I computed change in volume per atom and distance to the site's neighbours for 9 point defects in crystals that contain molybdenum with PBEsol, using ABINIT. The results are in the table.

| crystal | crystal structure | defect | change in volume (%) | mean distance to neighbours (Å) |
|---|---|---|---|---|
| Al10WMo | P312 | 10% Zn | -0.37 | 2.764 |
| ReMoO6 | P4mm | 16.7% F | 2.28 | 1.934 |
| TiMo2 | Fmmm | 25% Zr | 2.66 | 2.766 |
| WMo | Pmmm | 25% Zr | 3.35 | 2.796 |
| MoH | P4_2/mmc | 25% F | 11.95 | 2.140 |
| KMo3S3 | P6_3/m | W-doped, cell of 28 atoms | 0.01 | 2.607 |
| MoN | P6_3mc | 12.5% W | 0.19 | 2.154 |
| Al5CuWMo | P4/mmm | 20% Ge | 0.05 | 2.762 |
| Ti3MoSi4 | Pm | 25% Sn | 9.61 | 2.738 |

I find no clear relation between the change in volume per atom and the distance to the site's neighbours in this table. The change in volume per atom ranges from -0.37 % for Al10WMo with 10% Zn to 11.95 % for MoH with 25% F.